# Results for crystals that contain antimony: mean nearest-neighbour distance and formation energy

For 15 crystals that contain antimony, the mean nearest-neighbour distance and formation energy were calculated with r2SCAN using the unnamed code, and the table gives the results.

| crystal | mean nearest-neighbour distance (Å) | formation energy (eV/atom) |
|---|---|---|
| Mg2Sb (antifluorite) | 2.972 | −0.1867 |
| La4Pt4BiSb3 (P-43m) | 2.955 | −1.2636 |
| Zr2GaSb3 (P-4m2) | 2.916 | −0.6636 |
| Sr2CaMgCu4Sb4 (C2/m) | 2.781 | −0.6566 |
| InAu2PdSb (P3m1) | 2.765 | −0.1452 |
| PdSb (NiAs type) | 2.760 | −0.4333 |
| YInPt2Sb (P4/nmm) | 2.756 | −0.7147 |
| In8Ge2Sb4SeS (Amm2) | 2.691 | −0.2663 |
| Al2In2Sb3As (Cmm2) | 2.623 | −0.2888 |
| Cu3Sb (Pmmn) | 2.608 | 0.1011 |
| Ga2In2Sb3P (Cmm2) | 2.574 | −0.2281 |
| AlGa2Sb2As (Imm2) | 2.530 | −0.3228 |
| Ga3In3Sb2As2P2 (Pmm2) | 2.526 | −0.3029 |
| Sc2GaB3Sb6 (P3m1) | 2.429 | 0.1787 |
| La2TaSbO8 (Cm) | 2.027 | −3.0437 |

At 2.972 Å, the mean nearest-neighbour distance of Mg2Sb is the largest in the set, and at 2.027 Å, that of La2TaSbO8 is the smallest. The formation energy and the mean nearest-neighbour distance vary here without an evident connection.

Such calculations leave open whether all of these crystals can be made. A few exist only on paper.